# Results for crystals of space group Pmma: lattice parameter c and maximum atomic spin moment

Scope: 16 crystals of space group Pmma. Quantities: lattice parameter c and maximum atomic spin moment. Method: PBE+U, run in VASP 6.6.1. The mean atomic mass is given for reference. It comes from the formula, not from the calculations.

| crystal | c (Å) | mean atomic mass (u) | max. spin moment of an atom (μB) |
|---|---|---|---|
| RbV3F10 | 6.601 | 30.59 | 1.9 |
| KCr2InF10 | 6.444 | 31.99 | 2.9 |
| CsScFe2F10 | 6.820 | 34.25 | 4.4 |
| V2AgO4 | 5.204 | 39.11 | 1.9 |
| CsMn2InF10 | 6.994 | 39.11 | 4.0 |
| RbCrIn2F10 | 6.743 | 39.79 | 2.9 |
| BaVF5 | 5.284 | 40.47 | 1.9 |
| MnPdO3 | 5.050 | 41.87 | 4.5 |
| EuCrC3 | 5.635 | 48.00 | 6.7 |
| SrLuFe2O5 | 7.579 | 50.47 | 4.2 |
| GdAl3GaCo | 6.781 | 61.14 | 6.9 |
| EuAl3GaRh | 7.145 | 67.59 | 6.7 |
| Eu2Ni3Ge2 | 7.306 | 89.32 | 6.8 |
| Gd2Ga2Ni3 | 6.916 | 90.00 | 6.9 |
| EuMnIn4 | 7.791 | 111.03 | 6.8 |
| GdIn4Pt | 7.774 | 135.27 | 7.0 |

The 3 crystals that contain vanadium have a mean maximum atomic spin moment of 1.9 μB. The others average 5.4 μB. Crystals with a higher mean atomic mass mostly have a larger maximum atomic spin moment as well. One exception is BaVF5 against CsScFe2F10: BaVF5 has the higher mean atomic mass (40.47 u against 34.25 u), yet its maximum atomic spin moment is smaller (1.9 μB against 4.4 μB). V2AgO4 also runs against the tendency. Its mean atomic mass is higher than that of KCr2InF10 (39.11 u against 31.99 u), yet its maximum atomic spin moment is smaller than that of KCr2InF10 (1.9 μB against 2.9 μB).